This table lists the band gap, ionisation energy and electron affinity of 8 films with (110) faces, as calculated with vdW-DF-cx in SIESTA. Before these calculations, all structures were relaxed with PBEsol.

| crystal | crystal structure | film | band gap (eV) | ionisation energy (eV) | electron affinity (eV) |
|---|---|---|---|---|---|
| BPC2(110) | P222_1 | 8.6 Å | 0.4 | 5.1 | 4.757 |
| ZrHfO4(110) | I4_1/a | 3.6 Å | 3.6 | 6.0 | 2.367 |
| Cs2SnCl6(110) | Fm-3m | 11.0 Å | 2.6 | 7.0 | 4.440 |
| Ge2N2O(110) | Cmc2_1 | 4.9 Å | 1.9 | 6.6 | 4.642 |
| SiGeO4(110) | C222_1 | 15.0 Å | 4.3 | 8.2 | 3.937 |
| BaLi4P2(110) | I4_1/amd | 6.6 Å | 1.2 | 2.9 | 1.768 |
| Y2Sc3N5(110) | I4/mmm | 4.7 Å | 0.4 | 2.8 | 2.421 |
| HfSiO4(110) | F-43m | 11.6 Å | 0.9 | 5.3 | 4.385 |

Crystals with a higher ionisation energy mostly have a larger band gap as well. One exception is BPC2(110): its ionisation energy is higher than that of BaLi4P2(110) (5.1 eV against 2.9 eV), yet its band gap is smaller (0.4 eV against 1.2 eV).

Of all entries, SiGeO4(110) has the highest ionisation energy, at 8.2 eV, and Y2Sc3N5(110) the lowest, at 2.8 eV. The 4 crystals that contain oxygen have a mean ionisation energy of 6.5 eV, the others one of 4.5 eV.